Crystals of space group P-3m1 that contain sulfur: band gaps

This table gives the band gaps of 6 crystals of space group P-3m1 that contain sulfur. The values come from rSCAN calculations run in VASP. Before these calculations, all structures were relaxed with PBEsol. The mean atomic mass was taken from the formula, not from the calculations.

```json
[
  {"crystal": "Ta2SnPbS4", "mean atomic mass (u)": 102, "band gap (eV)": 0.00},
  {"crystal": "Ho2SO2", "mean atomic mass (u)": 79, "band gap (eV)": 1.85},
  {"crystal": "La2SO2", "mean atomic mass (u)": 68, "band gap (eV)": 3.42},
  {"crystal": "Y2SO2", "mean atomic mass (u)": 48, "band gap (eV)": 3.44},
  {"crystal": "LiSbS2", "mean atomic mass (u)": 48, "band gap (eV)": 1.28},
  {"crystal": "K3NaS2O8", "mean atomic mass (u)": 24, "band gap (eV)": 6.28}
]
```

A larger band gap tends to go with a lower mean atomic mass. The rule does not hold for every pair. La2SO2 and LiSbS2 go against this tendency. La2SO2 has the larger band gap of the two (3.42 eV against 1.28 eV). Yet its mean atomic mass is higher (68 u against 48 u). Among these crystals, the band gap is largest for K3NaS2O8 (6.28 eV). It is smallest for Ta2SnPbS4 (0.00 eV).